Table of Young's modulus and volume per atom for crystals that contain calcium

For 6 crystals that contain calcium, the Young's modulus and volume per atom were calculated with SCAN using VASP and are given below.

```
crystal           structure  Young's modulus (GPa)  volume per atom (Å³)
CsCaCl3    cubic perovskite                  42.02                 31.24
CaZrAl2O6            P4/mmm                 375.48                  9.68
CaCl2              fluorite                  30.90                 24.84
CaPd              CsCl type                  48.83                 21.37
CaF2               fluorite                 117.32                 13.26
Ca4TeS3               Pm-3m                  96.59                 25.43
```

In most cases, the Young's modulus is lower where the volume per atom is larger. An exception is formed by CsCaCl3 and CaCl2: CsCaCl3 has the larger volume per atom (31.24 Å³ against 24.84 Å³), yet its Young's modulus is higher (42.02 GPa against 30.90 GPa).